The following table holds the substitution energy and density of states near the Fermi level of 9 point defects in crystals that contain tantalum. The values come from calculations in VASP with r2SCAN.

| crystal | crystal structure | defect | substitution energy (eV) | DOS within 0.4 eV of the Fermi level (states/eV per atom) |
|---|---|---|---|---|
| Zr2Ta5C7 | R-3m | F-doped, cell of 42 atoms | -2.597 | 0.256 |
| TaSe2 | – | Nb-doped, sheet, cell of 36 atoms | -0.376 | 0.419 |
| TaW2MoN4 | P-3m1 | Nb-doped, cell of 32 atoms | -0.272 | 0.414 |
| Zr5TaGe4 | P4/m | Si-doped, cell of 30 atoms | -0.140 | 0.595 |
| Ta2GaC | P6_3/mmc | V-doped, cell of 32 atoms | 0.085 | 0.360 |
| Ta6SiGe | Pm-3 | Al-doped, cell of 32 atoms | 0.451 | 0.895 |
| TiTaSi4 | F222 | Mo-doped, cell of 36 atoms | 0.750 | 0.294 |
| TaAl5Rh4 | P4/mmm | Zn-doped, cell of 40 atoms | 1.010 | 0.271 |
| TaC | rock salt | Zn-doped, cell of 54 atoms | 3.327 | 0.278 |

The density of states near the Fermi level is highest for Al-doped Ta6SiGe, at 0.895 states/eV per atom, and lowest for F-doped Zr2Ta5C7, at 0.256 states/eV per atom. In this set, the substitution energy does not follow the density of states near the Fermi level in any clear way. Splitting the table gives 3 crystals that contain carbon, with a mean density of states near the Fermi level of 0.298 states/eV per atom. The other crystals average 0.481 states/eV per atom. The defects are neutral, and their energies are for atoms exchanged with the pure elements.